### Results for point defects in crystals that contain arsenic: maximum shift of a host atom and defect formation energy

Listed below are 14 point defects in crystals that contain arsenic with their maximum shift of a host atom and defect formation energy. All values were computed with PBE using VASP.

\begin{tabular}{lrrrr}
\hline
crystal & crystal structure & defect & max. shift of a host atom (Å) & defect formation energy (eV) \\
\hline
Al4SbAsP2 & R3m & P-on-Al antisite (next to 1 As and 3 Sb), cell of 32 atoms & 0.14 & 1.5 \\
Ca3Ag3AsP2 & P-6 & P vacancy (next to 6 Ag and 3 Ca), cell of 26 atoms & 0.09 & 2.0 \\
In2AsP & Pmm2 & As vacancy (site 3 of 3), cell of 23 atoms & 0.76 & 2.3 \\
AlIn2As3 & I-4m2 & As-on-In antisite, cell of 30 atoms & 0.03 & 1.5 \\
SbAs4 & C2/m & As-on-Sb antisite, cell of 30 atoms & 0.14 & -0.1 \\
NiAs2O6 & P-31m & Ni interstitial, cell of 28 atoms & 0.30 & 3.2 \\
Fe2SbAsO6 & R3m & O vacancy (2-fold site), cell of 29 atoms & 0.80 & 3.1 \\
WMoAsP3 & Cm & W vacancy, cell of 35 atoms & 0.25 & 1.9 \\
AlGa5As2P4 & P3m1 & As-on-Ga antisite (site 1 of 5), cell of 36 atoms & 0.13 & 1.7 \\
GaIn2As2P & Cm & Ga vacancy (next to 4 As), cell of 23 atoms & 0.43 & 3.2 \\
Al3Ga3AsP5 & Cm & P vacancy (site 2 of 5), cell of 23 atoms & 0.44 & 3.1 \\
Al3SbAs2 & P3m1 & Sb vacancy (site 2 of 2), cell of 35 atoms & 0.63 & 2.7 \\
SrPd2As2 & P4/nmm & Pd vacancy (5-fold site), cell of 29 atoms & 0.10 & 1.3 \\
EuAgAs & P6\_3/mmc & As vacancy, cell of 23 atoms & 0.28 & 2.7 \\
\hline
\end{tabular}

Crystals with a higher defect formation energy tend to have a larger maximum shift of a host atom as well. An exception is the Ni interstitial in NiAs2O6. With a higher defect formation energy than the As vacancy in In2AsP (3.2 eV and 2.3 eV), it has the smaller maximum shift of a host atom (0.30 Å and 0.76 Å).

Defect energies are given for neutral defects, with atoms exchanged with the pure elements.